For 13 point defects in crystals that contain phosphorus, the defect formation energy and maximum shift of a host atom were calculated with MACE-MPA-0+D3(BJ) using MACE and are given below.

| crystal | crystal structure | defect | defect formation energy (eV) | max. shift of a host atom (Å) |
|---|---|---|---|---|
| AlPS4 | P222 | Al vacancy (site 1 of 2), cell of 23 atoms | 3.984 | 1.16 |
| BPO4 | I-4 | O interstitial, cell of 49 atoms | 2.300 | 0.74 |
| AlP | wurtzite | Al-on-P antisite, cell of 36 atoms | 2.184 | 0.16 |
| GaInP2 | P3m1 | P-on-Ga antisite (site 1 of 3), cell of 36 atoms | 2.113 | 0.13 |
| Al5SbAs3P | Cm | Al vacancy (next to 1 As, 1 P and 2 Sb), cell of 29 atoms | 2.102 | 0.54 |
| InP | wurtzite | P interstitial, cell of 37 atoms | 2.024 | 1.19 |
| AlInSbP | Pmm2 | P vacancy, cell of 31 atoms | 2.017 | 0.72 |
| Al2PN | R3m | Al vacancy (4-fold site), cell of 51 atoms | 1.815 | 0.85 |
| BP | – | B-on-P antisite, sheet, cell of 32 atoms | 1.740 | 0.14 |
| Al4GaB3P8 | Cm | P vacancy (site 1 of 6), cell of 31 atoms | 1.418 | 0.51 |
| AlB2P3 | Cmc2_1 | P-on-B antisite, cell of 72 atoms | 1.090 | 0.21 |
| Ga3InB2P6 | P3m1 | H interstitial, cell of 37 atoms | -0.260 | 0.60 |
| GaP | zinc blende | O interstitial, cell of 33 atoms | -1.229 | 0.45 |

- The P interstitial in InP shows the largest maximum shift of a host atom in the table, 1.19 Å, while the P-on-Ga antisite in GaInP2 shows the smallest, 0.13 Å.
- In this table, the defect formation energy and the maximum shift of a host atom show no clear relation.
- The defect formation energy hardly distinguishes the P interstitial in InP from the P vacancy in AlInSbP, at 2.024 eV and 2.017 eV. The maximum shift of a host atom, at 1.19 Å and 0.72 Å, does.